# Calculated density of states near the Fermi level and Fermi velocity for crystals of the NiAs type

This table reports the density of states near the Fermi level and Fermi velocity of 15 crystals of the NiAs type, calculated with PBEsol using GPAW 26.7.0. Structural relaxation had been carried out separately with PBE, prior to the calculations reported here. No calculation is involved in the mean atomic mass, which follows from the composition given by the formula.

| crystal | DOS within 0.2 eV of the Fermi level (states/eV per atom) | mean atomic mass (u) | mean Fermi velocity (×10⁵ m/s) |
|---|---|---|---|
| FeS | 1.056 | 44 | 2.6 |
| VP | 0.645 | 41 | 2.3 |
| TaSb | 1.423 | 151 | 2.5 |
| IrSn | 0.409 | 155 | 7.5 |
| HfP | 0.540 | 105 | 4.4 |
| AuSn | 0.334 | 158 | 11.3 |
| FePd | 0.844 | 81 | 3.5 |
| GeSn | 0.518 | 96 | 9.8 |
| CoCu | 1.032 | 61 | 3.2 |
| MnPd | 0.687 | 81 | 4.7 |
| MnBi | 0.493 | 132 | 5.3 |
| PdSe | 0.488 | 93 | 4.4 |
| SiGe | 0.368 | 50 | 11.3 |
| AgTe | 0.623 | 118 | 6.1 |
| NiSi | 0.443 | 43 | 7.2 |

Moving to entries with a higher Fermi velocity, one usually finds that the density of states near the Fermi level is lower. Compared with PdSe, AgTe has a higher Fermi velocity (6.1 ×10⁵ m/s vs. 4.4 ×10⁵ m/s) and still a higher density of states near the Fermi level (0.623 states/eV per atom vs. 0.488 states/eV per atom), contrary to the trend. On average, crystals that contain tin (3 of them) show a density of states near the Fermi level of 0.420 states/eV per atom, and the others one of 0.720 states/eV per atom.